Here are the calculated Poisson's ratio, Debye temperature, lattice parameter b and longitudinal speed of sound for 11 crystals of space group Pmma that contain silicon, obtained with PET-OMat-S in UPET.

```json
[
  {"crystal": "NbVW2Si4Ge4", "Poisson's ratio": 0.2013, "elastic Debye temperature (K)": 513.96, "b (Å)": 4.66, "longitudinal speed of sound (km/s)": 6.26},
  {"crystal": "Si4GeSn", "Poisson's ratio": 0.2344, "elastic Debye temperature (K)": 409.67, "b (Å)": 4.03, "longitudinal speed of sound (km/s)": 6.01},
  {"crystal": "HfNiSi2", "Poisson's ratio": 0.2887, "elastic Debye temperature (K)": 384.56, "b (Å)": 3.54, "longitudinal speed of sound (km/s)": 5.24},
  {"crystal": "SiGe", "Poisson's ratio": 0.2086, "elastic Debye temperature (K)": 434.91, "b (Å)": 3.96, "longitudinal speed of sound (km/s)": 6.10},
  {"crystal": "NbPdSi2", "Poisson's ratio": 0.3174, "elastic Debye temperature (K)": 380.00, "b (Å)": 3.62, "longitudinal speed of sound (km/s)": 5.47},
  {"crystal": "FeRuSi4", "Poisson's ratio": 0.2705, "elastic Debye temperature (K)": 569.34, "b (Å)": 5.23, "longitudinal speed of sound (km/s)": 7.31},
  {"crystal": "HfIrSi2", "Poisson's ratio": 0.3240, "elastic Debye temperature (K)": 311.34, "b (Å)": 3.54, "longitudinal speed of sound (km/s)": 4.61},
  {"crystal": "Pt2SiGe", "Poisson's ratio": 0.3630, "elastic Debye temperature (K)": 254.70, "b (Å)": 5.01, "longitudinal speed of sound (km/s)": 4.11},
  {"crystal": "Ni3PdSiGe", "Poisson's ratio": 0.3510, "elastic Debye temperature (K)": 374.92, "b (Å)": 3.66, "longitudinal speed of sound (km/s)": 5.43},
  {"crystal": "ZrPtSi2", "Poisson's ratio": 0.3098, "elastic Debye temperature (K)": 336.18, "b (Å)": 3.64, "longitudinal speed of sound (km/s)": 4.91},
  {"crystal": "SrGaSi", "Poisson's ratio": 0.2161, "elastic Debye temperature (K)": 321.30, "b (Å)": 4.39, "longitudinal speed of sound (km/s)": 4.69}
]
```

The Poisson's ratio and the Debye temperature mostly run opposite: where the Poisson's ratio is higher, the Debye temperature tends to be lower. An exception is HfNiSi2: its Poisson's ratio is higher than that of SrGaSi (0.2887 against 0.2161), yet its Debye temperature is higher (384.56 K against 321.30 K). The Poisson's ratio is highest for Pt2SiGe (0.3630) and lowest for NbVW2Si4Ge4 (0.2013).